Volume per atom and density of states near the Fermi level of crystals of space group I4/mmm

The following table contains volume per atom and density of states near the Fermi level for 8 crystals of space group I4/mmm. The values were calculated with VASP at the HSE06 level.

```
crystal	volume per atom (Å³)	DOS within 0.2 eV of the Fermi level (states/eV per atom)
WSi2	13.3	0.047
TiSi2	13.9	0.490
NbSi2	14.5	0.233
Al2Cu	14.6	0.274
Al3W	14.9	0.498
TiAl3	15.6	0.286
TaAl3	15.6	0.085
NbAl3	15.7	0.073
```

No systematic connection is found between the density of states near the Fermi level and the volume per atom of the crystals listed. Of all entries, the volume per atom is largest for NbAl3 (15.7 Å³) and smallest for WSi2 (13.3 Å³). A mean volume per atom of 13.9 Å³ is found for the 3 crystals that contain silicon, compared with 15.3 Å³ for the remainder.